Computed mean nearest-neighbour distance and surface energy across films with (100) faces that contain germanium

Using UPET 0.3.1 with PET-OMAD-S, the mean nearest-neighbour distance and surface energy were calculated for 9 films with (100) faces that contain germanium, and the table below gives the values.

| crystal | crystal structure | film | mean nearest-neighbour distance (Å) | surface energy (J/m²) |
|---|---|---|---|---|
| GeSnO4(100) | Cmmm | 9.8 Å | 1.909 | 1.214 |
| Si2GeC(100) | Pmn2_1 | 5.2 Å | 1.993 | 1.381 |
| WSiGe(100) | C2/m | 8.3 Å | 2.586 | 2.122 |
| YAlGe(100) | Cmcm | 4.1 Å | 2.703 | 1.269 |
| Pt3Ge2(100) | Cmcm | 5.3 Å | 2.485 | 1.270 |
| Si2Ge3Sn6Pb(100) | C2 | 6.6 Å | 2.674 | 0.753 |
| BaLi2GeS4(100) | I-42m | 6.7 Å | 2.370 | 0.415 |
| LaPd2Ge2(100) | I4/mmm | 8.7 Å | 2.588 | 1.060 |
| Si2Ge4Sn3C(100) | Imm2 | 4.0 Å | 2.290 | 0.651 |

At one end of the range lies WSiGe(100), with a surface energy of 2.122 J/m². At the other lies BaLi2GeS4(100), with 0.415 J/m². Judging from these values, surface energy and mean nearest-neighbour distance are not related in any evident manner.